This page collects calculated elastic constant C33, minimum optical phonon frequency and elastic constant C12 for 10 crystals of space group R3m. The calculations used SevenNet-l3i5 in SevenNet 0.13.0.

| crystal | C33 (GPa) | min. optical phonon at Γ (cm⁻¹) | C12 (GPa) |
|---|---|---|---|
| ZnCoTeO | 167.1 | 38 | 80 |
| Pd5SiPb | 162.8 | 60 | 159 |
| In4SbAs2P | 81.4 | 30 | 30 |
| Si3Sn7 | 74.2 | 24 | 30 |
| AlAgTeS | 88.4 | 42 | 61 |
| TaNb3Co8 | 326.8 | 44 | 183 |
| Ti3TaCo8 | 304.5 | 53 | 140 |
| CaZnO2 | 162.1 | 87 | 72 |
| In2CO | 147.4 | 80 | 87 |
| TiZnSeC | 71.4 | 83 | 40 |

Pd5SiPb has an elastic constant C33 of 162.8 GPa and CaZnO2 one of 162.1 GPa. Their elastic constant C12 values, 159 GPa and 72 GPa, lie well apart. Where the elastic constant C33 is higher, the elastic constant C12 is usually higher too.

Compare In4SbAs2P (elastic constant C33 81.4 GPa, elastic constant C12 30 GPa) with TiZnSeC (elastic constant C33 71.4 GPa, elastic constant C12 40 GPa). Here the crystal with the higher elastic constant C33 has the lower elastic constant C12. The mean elastic constant C12 is 134 GPa for the 3 crystals that contain cobalt. It is 68 GPa for all other entries.